Each of the 11 crystals of space group P3m1 in the table has its volume per atom, Grüneisen parameter and formation energy listed, as calculated with PET-OMAD-S in UPET 0.3.1.

<table>
<tr><th>crystal</th><th>volume per atom (Å³)</th><th>Grüneisen parameter at 300 K</th><th>formation energy (eV/atom)</th></tr>
<tr><td>Mg2HgS3</td><td>23.43</td><td>0.27</td><td>-1.004</td></tr>
<tr><td>MgZnTe2</td><td>30.62</td><td>0.40</td><td>-0.593</td></tr>
<tr><td>Al3AsP2</td><td>21.24</td><td>0.43</td><td>-0.517</td></tr>
<tr><td>AlGa2SbP2</td><td>22.75</td><td>0.45</td><td>-0.294</td></tr>
<tr><td>GaAlSb2</td><td>28.82</td><td>0.51</td><td>-0.115</td></tr>
<tr><td>ZnCd2S3</td><td>22.83</td><td>0.56</td><td>-0.672</td></tr>
<tr><td>Al2BAs3</td><td>19.81</td><td>0.59</td><td>-0.099</td></tr>
<tr><td>Ga2BSb3</td><td>24.68</td><td>0.73</td><td>0.172</td></tr>
<tr><td>GaInBP3</td><td>18.68</td><td>0.74</td><td>-0.033</td></tr>
<tr><td>AlB2N3</td><td>7.38</td><td>0.90</td><td>-1.084</td></tr>
<tr><td>YScN2</td><td>15.06</td><td>1.04</td><td>-1.792</td></tr>
</table>

Of all entries, YScN2 has the largest Grüneisen parameter (1.04) and Mg2HgS3 the smallest Grüneisen parameter (0.27). Crystals with a larger Grüneisen parameter mostly have a smaller volume per atom. An exception appears with Ga2BSb3 (Grüneisen parameter 0.73, volume per atom 24.68 Å³) and Al3AsP2 (Grüneisen parameter 0.43, volume per atom 21.24 Å³): the crystal with the larger Grüneisen parameter, Ga2BSb3, has the larger volume per atom. GaAlSb2 and Mg2HgS3 also go against the tendency. The Grüneisen parameter of GaAlSb2 is larger, at 0.51 compared with 0.27 for Mg2HgS3, but its volume per atom is larger, with 28.82 Å³ against 23.43 Å³. Averaged over the 4 crystals that contain boron, the Grüneisen parameter is 0.74, against 0.52 for the rest.